Computed density and lattice parameter a of crystals of the WC type

For each of 7 crystals of the WC type, the density and lattice parameter a were calculated with PET-OMAD-S in UPET and entered in the table below.

| crystal | density (g/cm³) | a (Å) |
|---|---|---|
| FeRu | 11.104 | 2.60 |
| ZrTi | 5.885 | 3.06 |
| ScN | 4.282 | 3.07 |
| YNb | 6.690 | 3.18 |
| LaY | 5.769 | 3.61 |
| TiSn | 4.944 | 4.73 |
| TaSn | 8.965 | 4.78 |

The lattice parameter a and the density show no evident connection here. For TiSn and TaSn the lattice parameter a is nearly equal (4.73 Å, 4.78 Å), while the density differs markedly (4.944 g/cm³, 8.965 g/cm³). TaSn shows the largest lattice parameter a in the table (4.78 Å), FeRu the smallest (2.60 Å).